For 11 crystals of three elements, the table gives the volume per atom and formation energy as calculated with PBE+U in VASP 6.6.1. We take the mean atomic mass from the formula, not from the calculations.

```
crystal    structure  volume per atom (Å³)  formation energy (eV/atom)  mean atomic mass (u)
Eu2Mg7F18        P-1                  12.2                       −3.88                 30.22
MnCuF4          Cmmm                  12.6                       −2.39                 32.41
SrCo2F8       I4/mmm                  22.8                       −2.71                 32.50
Cr2Se3O9      P6_3/m                  15.2                       −1.64                 34.64
MnGa4O7         Cmcm                  13.3                       −2.21                 37.15
Ho2Cr2O7      I4_1/a                  11.4                       −2.98                 49.62
EuRh4B4     P4_2/nmc                  12.0                       −0.44                 67.43
EuCo9Ge2    I4_1/amd                  13.0                       −0.05                 68.97
EuCu5Ag         Pnma                  16.2                       −0.07                 82.51
Eu2Zn3Sn      Pmc2_1                  24.9                       −0.40                103.13
Eu5In4Au2       Pbam                  30.0                       −0.57                146.64
```

In most cases, a higher formation energy goes together with a higher mean atomic mass. The tendency does not hold for EuCo9Ge2 and Eu5In4Au2. With −0.05 eV/atom against −0.57 eV/atom, EuCo9Ge2 has the higher formation energy, yet its mean atomic mass (68.97 u) is lower than that of Eu5In4Au2 (146.64 u).

The tendency also fails for MnCuF4 and Ho2Cr2O7. MnCuF4 reaches a higher formation energy than Ho2Cr2O7, −2.39 eV/atom against −2.98 eV/atom, and still ends up with a lower mean atomic mass: 32.41 u compared with 49.62 u. The table places EuCo9Ge2 at one end of the formation energy range, with −0.05 eV/atom, and Eu2Mg7F18 at the other, with −3.88 eV/atom. On average, the formation energy comes to −2.99 eV/atom for the 3 crystals that contain fluorine and to −1.04 eV/atom for the rest.